# Crystals of four elements compared by formation energy and mean nearest-neighbour distance

The formation energy and mean nearest-neighbour distance shown here were calculated for 15 crystals of four elements with UPET at the PET-MAD-S 1.6 level. The mean atomic mass needs no calculation, since it follows from each formula.

```
crystal,structure,mean atomic mass (u),formation energy (eV/atom),mean nearest-neighbour distance (Å)
Cs2SnPbI6,P4/mmm,135.3,-1.2607,3.392
PbBi2Te2S2,I-4m2,134.9,-0.2116,2.933
Zn4SnTe4Se,P4mm,97.0,-0.0555,2.773
AlGa2In3Sb6,P3m1,103.5,-0.2105,2.726
TiNbMoSi6,P2,45.0,-0.4925,2.534
Zr3In2Pb3N2,P-4m2,115.3,-0.3446,2.496
Ga3SbAsP,P3m1,72.8,-0.3464,2.441
RbTi2PC,P4mm,44.8,-0.5535,2.370
Ti4AlInN2,P-6m2,45.2,-1.2723,2.290
ScInAg2F6,Fm-3m,49.0,-2.3646,2.249
TiAlCN,R3m,25.2,-1.0263,2.084
Sc2AlGaN4,I4/mmm,30.3,-1.4478,2.066
Ga3InAsN3,P3m1,55.1,-0.2371,2.040
Ti2Al2CN,Imm2,29.3,-0.6813,2.037
LiScN2F2,P2_1/c,19.7,-2.0853,1.795
```

The mean nearest-neighbour distance ranges from 1.795 Å for LiScN2F2 to 3.392 Å for Cs2SnPbI6. Crystals with higher mean atomic masses mostly have larger mean nearest-neighbour distances as well. Ga3InAsN3 and RbTi2PC go against this. Ga3InAsN3 has the higher mean atomic mass (55.1 u against 44.8 u), yet its mean nearest-neighbour distance, 2.040 Å, is smaller than that of RbTi2PC, 2.370 Å. The tendency likewise fails for Zr3In2Pb3N2 and Zn4SnTe4Se. With 115.3 u against 97.0 u, Zr3In2Pb3N2 has the higher mean atomic mass, while its mean nearest-neighbour distance (2.496 Å) is smaller than that of Zn4SnTe4Se (2.773 Å). Calculations of this kind do not show whether all of these crystals can be made. Some exist only on paper.